This table holds calculated volume per atom and minimum direct gap for 8 crystals that contain hydrogen. I ran the calculations in VASP at the AM05 level. The column with the mean atomic mass is taken from the formula, not from the calculations.

```
crystal,volume per atom (Å³),minimum direct gap (eV),mean atomic mass (u)
Sr2H2BrCl (P4mm),20.5,3.8,48.8
LaH2F (P6/mmm),17.3,2.4,40.0
K2MgH4 (I4/mmm),15.7,3.8,15.2
ScH2F (P4/mmm),15.2,2.1,16.5
Li4AsH (I4_1/a),15.0,1.4,17.3
NaNb2HO6 (R3),12.0,2.9,30.6
NaHO (P2_1/m),10.9,3.0,13.3
NaHO (Cmcm),10.9,3.0,13.3
```

Sorting the crystals by minimum direct gap does not bring their volume per atom into any recognisable order.